I ran r2SCAN calculations in VASP for 9 crystals of space group Cc that contain sulfur, and the table gives the effective hole mass, lattice parameter c and minimum direct gap that came out of them.

| crystal | hole mass (mₑ) | c (Å) | minimum direct gap (eV) |
|---|---|---|---|
| AlAuSeS | 0.441 | 6.390 | 2.33 |
| AlCuSeS | 0.598 | 6.580 | 1.90 |
| AlAgSeS | 0.610 | 6.674 | 2.11 |
| AgHgSbS3 | 0.765 | 7.927 | 1.61 |
| AgHgBiS3 | 0.808 | 7.544 | 1.64 |
| In2S3 | 0.810 | 7.409 | 2.11 |
| AgHgAsS3 | 0.992 | 7.845 | 1.57 |
| AgHgPS3 | 1.367 | 7.848 | 1.59 |
| AlGaS3 | 1.422 | 7.032 | 2.78 |

Of all the crystals here, AgHgSbS3 has the largest lattice parameter c (7.927 Å), while AlAuSeS has the smallest (6.390 Å). As a tendency, the lattice parameter c falls as the minimum direct gap rises in this table.

The tendency does not hold for AgHgSbS3 and AgHgAsS3. The minimum direct gap of AgHgSbS3 is 1.61 eV and that of AgHgAsS3 is 1.57 eV, but the lattice parameter c of AgHgSbS3, 7.927 Å, is larger than the 7.845 Å of AgHgAsS3. The same kind of exception occurs with AlGaS3 and AlCuSeS. Although AlGaS3 has a larger minimum direct gap (2.78 eV, versus 1.90 eV for AlCuSeS), its lattice parameter c is larger, namely 7.032 Å versus 6.580 Å. Going down a group does not change the lattice parameter c in one direction here: AgHgPS3 7.848 Å, AgHgAsS3 7.845 Å, AgHgSbS3 7.927 Å, AgHgBiS3 7.544 Å.